This table holds the density and band gap that I calculated for 16 crystals of space group Ama2. The calculations were done with LDA in VASP 6.6.1.

| crystal | density (g/cm³) | band gap (eV) |
|---|---|---|
| La2LuNbO7 | 7.4 | 2.9 |
| SiGe | 4.0 | 0.3 |
| In2PTe | 6.3 | 0.0 |
| GaInAg2Te4 | 6.2 | 0.0 |
| La2TiNbO7 | 6.2 | 0.0 |
| In2TeO | 6.5 | 0.2 |
| In4Sb2AsP | 5.6 | 0.0 |
| Nb2MnGe | 8.9 | 0.0 |
| In2TeS | 6.1 | 0.0 |
| Al4Sb2AsP | 3.8 | 0.8 |
| Ga4Sb2AsP | 5.4 | 0.0 |
| SiGe5Sn2 | 5.2 | 0.0 |
| In2TeN | 6.0 | 0.3 |
| EuZnSiSe4 | 5.6 | 0.0 |
| Sc2CdS4 | 3.7 | 1.7 |
| La2ScNbO7 | 6.1 | 3.3 |

The density and the band gap do not appear to be related in any clear way here.

With LDA, volumes usually fall slightly short of measured ones, so the densities here are likely slightly too high.